In this example, SIESTA and WC were used to calculate the band gap, ionisation energy and electron affinity for 9 films with (110) faces, and the results are collected in the table below. The structures used here were relaxed beforehand with a different method, PBEsol.

| crystal | crystal structure | film | band gap (eV) | ionisation energy (eV) | electron affinity (eV) |
|---|---|---|---|---|---|
| Mg3Zn2O5(110) | I4/mmm | 4.2 Å | 2.0 | 4.646 | 2.63 |
| SnC(110) | zinc blende | 10.7 Å, H-capped | 1.8 | 4.414 | 2.66 |
| SiGe(110) | zinc blende | 3.9 Å, H-capped | 2.2 | 4.969 | 2.76 |
| Ge3Sn(110) | C2/m | 8.0 Å, H-capped | 1.1 | 4.652 | 3.52 |
| InAs(110) | zinc blende | 10.8 Å | 0.7 | 4.832 | 4.09 |
| GaN(110) | zinc blende | 14.6 Å | 1.6 | 5.730 | 4.10 |
| HgS(110) | zinc blende | 8.4 Å | 1.0 | 5.380 | 4.38 |
| SiGeO4(110) | C222_1 | 10.0 Å | 3.6 | 8.072 | 4.52 |
| AlAs(110) | zinc blende | 6.0 Å | 0.2 | 5.277 | 5.06 |

The highest ionisation energy belongs to SiGeO4(110), at 8.072 eV. At the other end sits SnC(110), whose ionisation energy of 4.414 eV is the lowest in the table. One trend stands out: when the electron affinity is larger, the ionisation energy is in most cases higher too. Looking closely, AlAs(110) and GaN(110) do not fit the pattern. The electron affinity is 5.06 eV for AlAs(110) and 4.10 eV for GaN(110), while the ionisation energy is 5.277 eV for AlAs(110) and 5.730 eV for GaN(110), so the ionisation energy of AlAs(110) is lower.